**Calculated substitution energy and maximum gap near the Fermi level for point defects in crystals that contain tellurium**

The following 6 point defects in crystals that contain tellurium were calculated with LDA. The program was GPAW. The table shows their substitution energy and maximum gap near the Fermi level.

| crystal | crystal structure | defect | substitution energy (eV) | max. gap near the Fermi level (eV) |
|---|---|---|---|---|
| Ag2SiTeO6 | R3 | Bi-doped, cell of 40 atoms | 5.913 | 0.8 |
| ZnCdTe2 | P-4m2 | B-doped, cell of 32 atoms | 3.444 | 0.7 |
| CdTe | zinc blende | Bi-doped, cell of 32 atoms | 2.252 | 0.9 |
| TaAu3Te2S2 | Cmm2 | Nb-doped, −0.8% biaxial strain in the (010) plane, cell of 32 atoms | -0.208 | 0.6 |
| Zn2Cd3TeS4 | R3m | Be-doped, cell of 30 atoms | -0.275 | 0.5 |
| WTe2 | – | Sc-doped, sheet, cell of 36 atoms | -0.795 | 0.6 |

Among these crystals, the maximum gap near the Fermi level of Bi-doped CdTe is largest, namely 0.9 eV. That of Be-doped Zn2Cd3TeS4 is smallest, namely 0.5 eV. A trend is visible. Crystals with a higher substitution energy mostly show a larger maximum gap near the Fermi level. Not every pair follows this. Bi-doped Ag2SiTeO6 has a substitution energy of 5.913 eV, and Bi-doped CdTe one of 2.252 eV. The maximum gap near the Fermi level of Bi-doped Ag2SiTeO6 is smaller, however, at 0.8 eV compared with 0.9 eV.